Each row is one of 9 crystals of space group Cmmm, and the columns give the formation energy and density of states near the Fermi level. The numbers are calculated, using TM as implemented in VASP.

| crystal | formation energy (eV/atom) | DOS within 0.2 eV of the Fermi level (states/eV per atom) |
|---|---|---|
| Cu3Rh | 0.0418 | 0.71 |
| ScWO4 | −2.6335 | 0.33 |
| Zr4CN | −1.0210 | 0.62 |
| LaWO4 | −2.4943 | 0.40 |
| Hg4TeSe3 | −0.0611 | 0.52 |
| Cu3Ag | 0.1097 | 0.30 |
| NiCu3 | 0.0078 | 0.53 |
| Ti4CN | −1.0638 | 0.55 |
| Hf4CN | −1.0372 | 0.44 |

Sorting by formation energy tells you little about the density of states near the Fermi level. The two don't follow each other in any obvious way in this set. Take Zr4CN and Hf4CN, with formation energy values of −1.0210 eV/atom and −1.0372 eV/atom. Those are nearly the same, but the density of states near the Fermi level comes out as 0.62 states/eV per atom for Zr4CN and 0.44 states/eV per atom for Hf4CN.